## Distance to the site's neighbours and change in volume per atom for a set of point defects in crystals that contain germanium

We report here the distance to the site's neighbours and change in volume per atom of 12 point defects in crystals that contain germanium, each calculated with PBEsol in GPAW.

```
crystal       crystal structure                                          defect  mean distance to neighbours (Å)  change in volume (%)
Ge3Pb                    P6_3mc                      Sb-doped, cell of 32 atoms                             2.67                −0.165
Ge3N4                    P6_3/m                                         6.25% O                             1.93                 2.001
Sc2Ge3Te3Se3               C2/m                      As-doped, cell of 33 atoms                             2.73                −0.624
SiGe2C                      R3m                                           25% S                             2.18                 8.989
Y2MgGe2                  P4/mbm                                          25% Si                             2.46                −0.745
SiGe                       Pmna  12.5% P, −3% biaxial strain in the (001) plane                             2.37                −0.428
SiGe3                      C2/m                                        8.33% Bi                             2.70                 5.040
Si3Ge4Sn                   Pmm2                       C-doped, cell of 32 atoms                             2.11                −3.814
SiGe2Sn                     R3m                      Sb-doped, cell of 28 atoms                             2.64                 0.377
VGe3                      Pm-3n                                        4.17% Si                             2.88                −0.841
Si11Ge5                      Pm                      Ga-doped, cell of 32 atoms                             2.41                 0.099
Si3Ge5Sn2                  Imm2                                           20% P                             2.32                −3.457
```

At 2.88 Å, the distance to the site's neighbours of VGe3 with 4.17% Si is the largest in the table. That of Ge3N4 with 6.25% O, 1.93 Å, is the smallest. In the present data, distance to the site's neighbours and change in volume per atom vary largely independently of each other. Although their distances to the site's neighbours are almost equal, 2.67 Å for Sb-doped Ge3Pb and 2.70 Å for SiGe3 with 8.33% Bi, the changes in volume per atom differ markedly: −0.165 % against 5.040 %.